The table lists the formation energy and mean nearest-neighbour distance of 16 crystals that contain lanthanum. All values were calculated with r2SCAN in the unnamed plane-wave code.

| crystal | structure | formation energy (eV/atom) | mean nearest-neighbour distance (Å) |
|---|---|---|---|
| La2Zn | I4/mcm | -0.1862 | 3.0821 |
| LaCd2Ru2B | P4/mmm | -0.1908 | 2.4702 |
| La2GaNi8Cu | P-6m2 | -0.2909 | 2.5078 |
| LaAl2 | cubic Laves | -0.5470 | 3.0407 |
| La2BeSb2Se | P-6m2 | -0.8790 | 2.7276 |
| LaLuNb2S8 | I-4 | -1.5008 | 2.3919 |
| LaAgPbTeO6 | F-43m | -1.5273 | 2.1502 |
| LaBiTe2F2 | P3m1 | -1.9966 | 2.7290 |
| La2AlBiO6 | Fm-3m | -2.6736 | 2.1056 |
| La2MnCdO6 | R-3 | -2.7803 | 2.0332 |
| KLaTiO4 | P4/nmm | -3.2683 | 2.1186 |
| La2ScInO6 | R-3 | -3.2911 | 2.1481 |
| NaLiLa2Ti4O12 | I4/mmm | -3.3072 | 2.0793 |
| LaSc2GaO6 | R3 | -3.3370 | 2.0494 |
| SrLaTi2O6 | I-42m | -3.5171 | 2.0950 |
| La4Zr3HfO14 | R-3m | -3.8158 | 2.1644 |

In most cases, a higher formation energy goes with a larger mean nearest-neighbour distance. One exception concerns La2MnCdO6 and La4Zr3HfO14. Of the two, La2MnCdO6 has the higher formation energy, at -2.7803 eV/atom compared with -3.8158 eV/atom. Its mean nearest-neighbour distance of 2.0332 Å is nevertheless smaller than the 2.1644 Å found for La4Zr3HfO14. The tendency also fails for LaCd2Ru2B and LaBiTe2F2. Of the two, LaCd2Ru2B has the higher formation energy, at -0.1908 eV/atom, while LaBiTe2F2 has -1.9966 eV/atom. The mean nearest-neighbour distance of LaCd2Ru2B, at 2.4702 Å, is smaller than that of LaBiTe2F2, at 2.7290 Å. The mean formation energy is -3.0575 eV/atom over the 9 crystals that contain oxygen. Over all other crystals it is -0.7988 eV/atom.